**Calculated distance to the site's neighbours and change in volume per atom for point defects in crystals that contain phosphorus**

Calculated with GFN1-xTB in tblite: distance to the site's neighbours and change in volume per atom for 10 point defects in crystals that contain phosphorus.

```
crystal      crystal structure                      defect  mean distance to neighbours (Å)  change in volume (%)
Al4Ga2As3P3                 Pm  Te-doped, cell of 24 atoms                            2.683                  4.15
Al5AsP4                    I-4  Te-doped, cell of 40 atoms                            2.655                  3.00
AlGa2As2P                 Imm2  Se-doped, cell of 30 atoms                            2.565                  2.46
Al2AsP                     R3m  Sn-doped, cell of 28 atoms                            2.677                  1.52
Al3Ga3AsP5                  Cm  Zn-doped, cell of 24 atoms                            2.519                  0.69
GaAlP2                     R3m                    14.3% Si                            2.298                  0.59
AlIn4P5                    R3m                    8.33% Zn                            2.508                 -0.33
In4AsP3                    R3m  Sn-doped, cell of 32 atoms                            2.536                 -0.43
GaIn6P7                    R3m                    5.56% Ge                            2.351                 -0.78
In2AsP                   P-4m2   C-doped, cell of 32 atoms                            2.265                 -3.11
```

Crystals with a larger change in volume per atom mostly have a larger distance to the site's neighbours, with some exceptions. One exception: the change in volume per atom of GaAlP2 with 14.3% Si is larger than that of Sn-doped In4AsP3, 0.59 % against -0.43 %, yet its distance to the site's neighbours, 2.298 Å, is smaller than 2.536 Å. Te-doped Al4Ga2As3P3 has the largest distance to the site's neighbours at 2.683 Å. C-doped In2AsP has the smallest distance to the site's neighbours at 2.265 Å. Crystals that contain aluminium (7 of them) average 2.558 Å in distance to the site's neighbours. The others average 2.384 Å.